The table lists the change in volume per atom and distance to the site's neighbours of 10 point defects in crystals that contain cobalt. All values were calculated with PET-OMat-S in UPET 0.3.1.

```
crystal	crystal structure	defect	change in volume (%)	mean distance to neighbours (Å)
Zr4Co7Si6	Im-3m	8.33% Sn	1.95	2.7369
Co4SiGe3	R3	6.25% Zn, +1% biaxial strain in the (0001) plane	1.18	2.6803
Co3PdSi3Ge	R3	Zn-doped, cell of 32 atoms	-0.48	2.6577
Co3Rh3Ru2	P3m1	16.7% Zn	-0.27	2.6283
TiCo3	Cu3Au type	Hf-doped, cell of 32 atoms	1.48	2.5934
FeCo	CsCl type	12.5% Pd	3.14	2.5535
TaAlCo2	Heusler	Si-doped, cell of 32 atoms	-0.52	2.5337
Co	fcc	6.25% Ru	1.75	2.5283
CoNi	P4/mmm	12.5% Fe	0.56	2.4937
AlCoCu	half-Heusler	12.5% Zn	0.03	2.3932
```

No crystal in the table has a distance to the site's neighbours above that of Zr4Co7Si6 with 8.33% Sn, which is 2.7369 Å. No crystal has one below that of AlCoCu with 12.5% Zn, which is 2.3932 Å. For these crystals, knowing the distance to the site's neighbours does not help to guess the change in volume per atom. The mean distance to the site's neighbours is 2.6916 Å for the 3 crystals that contain silicon. It is 2.5320 Å for the others.